Calculations with PBEsol in VASP 6.6.1 gave density and Debye temperature for 16 crystals of space group P4/mmm. The results are listed below.

```json
[
  {"crystal": "NaCdO2", "density (g/cm³)": 5.7, "elastic Debye temperature (K)": 396},
  {"crystal": "YScSb2", "density (g/cm³)": 5.9, "elastic Debye temperature (K)": 280},
  {"crystal": "Ti2PtW", "density (g/cm³)": 13.0, "elastic Debye temperature (K)": 350},
  {"crystal": "Y2ScAlO6", "density (g/cm³)": 5.1, "elastic Debye temperature (K)": 692},
  {"crystal": "TlCd", "density (g/cm³)": 10.5, "elastic Debye temperature (K)": 81},
  {"crystal": "ZrVB2", "density (g/cm³)": 5.7, "elastic Debye temperature (K)": 643},
  {"crystal": "SrMgO2", "density (g/cm³)": 4.3, "elastic Debye temperature (K)": 569},
  {"crystal": "RhRu", "density (g/cm³)": 12.7, "elastic Debye temperature (K)": 554},
  {"crystal": "K2HBr", "density (g/cm³)": 2.1, "elastic Debye temperature (K)": 214},
  {"crystal": "NbWC2", "density (g/cm³)": 11.8, "elastic Debye temperature (K)": 629},
  {"crystal": "Na2HI", "density (g/cm³)": 2.7, "elastic Debye temperature (K)": 217},
  {"crystal": "Co5Pd", "density (g/cm³)": 10.0, "elastic Debye temperature (K)": 477},
  {"crystal": "CuAgBr2", "density (g/cm³)": 6.6, "elastic Debye temperature (K)": 166},
  {"crystal": "Y3Zn2Pd", "density (g/cm³)": 6.5, "elastic Debye temperature (K)": 287},
  {"crystal": "NbMoC2", "density (g/cm³)": 8.4, "elastic Debye temperature (K)": 738},
  {"crystal": "NiSi", "density (g/cm³)": 6.6, "elastic Debye temperature (K)": 307}
]
```

The Debye temperature is highest for NbMoC2 (738 K) and lowest for TlCd (81 K). Here the density says little about the Debye temperature. No clear trend is seen.